Point defects in crystals that contain carbon: defect formation energy and density of states near the Fermi level

For each of 10 point defects in crystals that contain carbon, the table gives defect formation energy and density of states near the Fermi level. The values come from calculations with PBE, carried out in GPAW 26.7.0.

```
crystal     crystal structure                                             defect  defect formation energy (eV)  DOS within 0.4 eV of the Fermi level (states/eV per atom)
Hf2Mo2C3                  R3m  Hf-on-Mo antisite (3-fold site), cell of 28 atoms                          -0.7                                                      0.473
Ta6CN2                  P-31m                  C-on-N antisite, cell of 27 atoms                           0.9                                                      0.331
GeSn2C                  P-4m2                 C-on-Ge antisite, cell of 32 atoms                           1.4                                                      0.195
TaNbC2                  P-6m2                Nb-on-Ta antisite, cell of 36 atoms                           0.0                                                      0.761
Si3C                     P3m1   Si-on-C antisite (site 1 of 3), cell of 36 atoms                          -0.8                                                      0.174
HfTaC2                   R-3m                       Hf vacancy, cell of 27 atoms                           6.0                                                      0.213
TiWPC                   P-6m2         P vacancy (next to 6 Ti), cell of 31 atoms                           2.5                                                      0.456
CaAl2GeC                 P3m1         Al vacancy (4-fold site), cell of 29 atoms                           0.6                                                      0.173
Si3GeSn2C4                 Cm  Ge-on-Si antisite (site 2 of 3), cell of 30 atoms                           1.0                                                      0.163
Si2GeC                   P3m1                 Si-on-C antisite, cell of 36 atoms                          -0.7                                                      0.207
```

Across the table, the density of states near the Fermi level ranges from 0.163 states/eV per atom for the Ge-on-Si antisite in Si3GeSn2C4 to 0.761 states/eV per atom for the Nb-on-Ta antisite in TaNbC2. A relation between defect formation energy and density of states near the Fermi level cannot be made out from these values. Averaged over the 4 crystals that contain germanium, the density of states near the Fermi level is 0.184 states/eV per atom. Over the others it is 0.401 states/eV per atom.